Crystals that contain zirconium: effective hole masses

The effective hole masses of 9 crystals that contain zirconium in this table come from PBEsol calculations in CP2K 2026.2. Mean atomic mass is fixed by the formula, so it is not a result of these calculations.

| crystal | structure | hole mass (mₑ) | mean atomic mass (u) |
|---|---|---|---|
| Mg2ZrTiO6 | P4/mmm | 1.60 | 28.4 |
| K4ZrCO6 | Imm2 | 3.58 | 29.6 |
| ZrSi2GeSn2N8 | Pm | 1.24 | 40.7 |
| ZrHfTi2O8 | I-4 | 1.62 | 41.1 |
| BaCaZrTiO6 | F-43m | 1.16 | 41.2 |
| Zr2HfTiO8 | R-3m | 0.74 | 44.7 |
| Zr3N4 | I-43d | 0.71 | 47.1 |
| Ba2ZrTiO6 | P4/mmm | 1.19 | 51.0 |
| Ba2ZrTiO6 | Fm-3m | 1.10 | 51.0 |

Crystals with a higher mean atomic mass mostly have a smaller effective hole mass. Ba2ZrTiO6 (P4/mmm) does not fit this trend. Its mean atomic mass is higher than that of Zr2HfTiO8 (51.0 u against 44.7 u), yet its effective hole mass is larger (1.19 mₑ against 0.74 mₑ). Effective hole mass ranges from 0.71 mₑ for Zr3N4 to 3.58 mₑ for K4ZrCO6.